Below are shear modulus, minimum optical phonon frequency and elastic constant C11 for 14 crystals that contain silver. These are calculated values, obtained with PET-OMat-S in UPET 0.3.1.

```json
[
  {"crystal": "Al3CoAg", "structure": "P3m1", "shear modulus (GPa)": 61.36, "min. optical phonon at Γ (cm⁻¹)": 134, "C11 (GPa)": 186.3},
  {"crystal": "Al2NiAg", "structure": "Heusler", "shear modulus (GPa)": 35.19, "min. optical phonon at Γ (cm⁻¹)": 116, "C11 (GPa)": 148.0},
  {"crystal": "InAg9Sn2", "structure": "P-6m2", "shear modulus (GPa)": 12.11, "min. optical phonon at Γ (cm⁻¹)": 10, "C11 (GPa)": 88.6},
  {"crystal": "Al4AgPd", "structure": "P4/mmm", "shear modulus (GPa)": 37.40, "min. optical phonon at Γ (cm⁻¹)": 50, "C11 (GPa)": 162.1},
  {"crystal": "Zn2AlAgTe4", "structure": "I-42m", "shear modulus (GPa)": 18.37, "min. optical phonon at Γ (cm⁻¹)": 38, "C11 (GPa)": 58.2},
  {"crystal": "Cu4Ag3Pt", "structure": "R3m", "shear modulus (GPa)": 38.56, "min. optical phonon at Γ (cm⁻¹)": 29, "C11 (GPa)": 203.4},
  {"crystal": "AgAu4Pd", "structure": "P-6m2", "shear modulus (GPa)": 17.36, "min. optical phonon at Γ (cm⁻¹)": -54, "C11 (GPa)": 170.3},
  {"crystal": "LiNd2AgBi4", "structure": "P-4m2", "shear modulus (GPa)": 25.18, "min. optical phonon at Γ (cm⁻¹)": 39, "C11 (GPa)": 87.6},
  {"crystal": "CuAgPt", "structure": "half-Heusler", "shear modulus (GPa)": 21.18, "min. optical phonon at Γ (cm⁻¹)": 130, "C11 (GPa)": 145.0},
  {"crystal": "NiAgIr2", "structure": "P4/mmm", "shear modulus (GPa)": 79.90, "min. optical phonon at Γ (cm⁻¹)": 94, "C11 (GPa)": 323.7},
  {"crystal": "AgMo3", "structure": "P4/mmm", "shear modulus (GPa)": 54.77, "min. optical phonon at Γ (cm⁻¹)": 130, "C11 (GPa)": 187.6},
  {"crystal": "CuAg3", "structure": "I4/mmm", "shear modulus (GPa)": 18.31, "min. optical phonon at Γ (cm⁻¹)": 97, "C11 (GPa)": 103.2},
  {"crystal": "Al4Ni2CuAg", "structure": "P4/mmm", "shear modulus (GPa)": 44.53, "min. optical phonon at Γ (cm⁻¹)": 75, "C11 (GPa)": 221.1},
  {"crystal": "NiAgIr2", "structure": "P3m1", "shear modulus (GPa)": 74.44, "min. optical phonon at Γ (cm⁻¹)": 27, "C11 (GPa)": 387.6}
]
```

NiAgIr2 (P3m1) has the highest elastic constant C11 in the table, at 387.6 GPa. Zn2AlAgTe4 has the lowest, at 58.2 GPa. Where the elastic constant C11 is higher, the shear modulus is mostly higher too. Compare AgAu4Pd with LiNd2AgBi4. The elastic constant C11 is 170.3 GPa for AgAu4Pd and 87.6 GPa for LiNd2AgBi4. The shear modulus is 17.36 GPa for AgAu4Pd and 25.18 GPa for LiNd2AgBi4, so AgAu4Pd has the lower shear modulus despite its higher elastic constant C11. The mean elastic constant C11 is 270.1 GPa for crystals that contain nickel, of which there are 4. For the rest it is 139.2 GPa.

The table lists phonon frequencies. A negative entry marks an imaginary frequency. Such a frequency shows that the structure is not stable in this form.